# Calculated values of refractive index at 589 nm and bulk modulus for crystals that contain selenium

The following table contains calculated refractive index at 589 nm and bulk modulus for 13 crystals that contain selenium. The calculations were done with PBEsol in VASP.

```
crystal       structure  refractive index at 589 nm  bulk modulus (GPa)
CuBSe2            I-42d                       3.898               101.0
ZnSe          rock salt                       3.692                82.7
CuBSeS       I2_12_12_1                       3.647               113.0
CuBSeS              P-4                       3.601               113.3
Ga2TeSeS             Cc                       3.490                25.8
GaCuSe2           I-42d                       3.167                70.7
AlAgSe2           I-42d                       3.083                62.1
InAgSe2           I-42d                       3.012                54.0
MgSe          rock salt                       2.921                65.5
Li2AlGaSe4          I-4                       2.725                39.0
Mg3ZnSe4          P-43m                       2.711                51.6
CuSeCN           P6_3mc                       2.697                47.7
MgSe        zinc blende                       2.454                48.0
```

In general, the refractive index at 589 nm is higher where the bulk modulus is higher, though not in every case. For MgSe (rock salt) and Ga2TeSeS, the trend is reversed: MgSe (rock salt) has the higher bulk modulus of the two (65.5 GPa and 25.8 GPa), but the refractive index at 589 nm of MgSe (rock salt) (2.921) is lower than that of Ga2TeSeS (3.490). I also find the tendency broken for CuBSeS (P-4) and CuBSe2. Here CuBSeS (P-4) has a bulk modulus of 113.3 GPa and CuBSe2 one of 101.0 GPa, so the bulk modulus of CuBSeS (P-4) is higher, but the refractive index at 589 nm of CuBSeS (P-4) is lower, at 3.601 against 3.898. The lowest refractive index at 589 nm in this set is that of MgSe (zinc blende) (2.454), and the highest is that of CuBSe2 (3.898). The mean refractive index at 589 nm is 3.715 among the 3 crystals that contain boron and 2.995 among the others.